# Calculated band gap on the k-point mesh and net spin moment per atom for crystals of space group C2/m that contain fluorine

We have now calculated the band gap on the k-point mesh and net spin moment per atom for 16 crystals of space group C2/m that contain fluorine, using r2SCAN in VASP, and the results are collected in the table. All geometries come from an earlier relaxation with PBE+U. Zero stands for any gap under 0.1 eV. Unlike the other columns, the mean atomic mass comes straight from the formula rather than from the calculations. Calculations of this kind don't show whether all of these crystals can be made, and some of them exist only on paper.

| crystal | gap on the k-point mesh (eV) | net moment per atom (μB) | mean atomic mass (u) |
|---|---|---|---|
| KTl2NiF6 | 0.00 | 0.10 | 62 |
| Cs2Ni2O3F2 | 0.82 | 0.00 | 52 |
| Co4Pb2O9F2 | 0.00 | 0.59 | 49 |
| Zr2MnTlF11 | 4.17 | 0.33 | 43 |
| Ba2Ni3F10 | 3.17 | 0.00 | 43 |
| Cs2TiCo3F12 | 0.86 | 0.16 | 40 |
| BaSrNi3F10 | 3.20 | 0.00 | 39 |
| Rb2Fe3GeF12 | 0.81 | 0.22 | 36 |
| Rb2CrCo3F12 | 0.00 | 0.01 | 35 |
| RbKCoF5 | 1.16 | 0.00 | 35 |
| KZr2FeF11 | 1.26 | 0.27 | 32 |
| Na2Zr2MnF14 | 0.00 | 0.16 | 29 |
| KTiCr2F11 | 1.49 | 0.40 | 27 |
| V3MnF14 | 0.00 | 0.22 | 26 |
| Na2ScCoF7 | 1.76 | 0.00 | 26 |
| NaTi2VF11 | 0.35 | 0.20 | 25 |

Splitting the table, we find a mean net spin moment per atom of 0.03 μB for the 4 crystals that contain nickel and 0.21 μB for the others. Across these crystals, the band gap on the k-point mesh does not follow the net spin moment per atom in any obvious direction.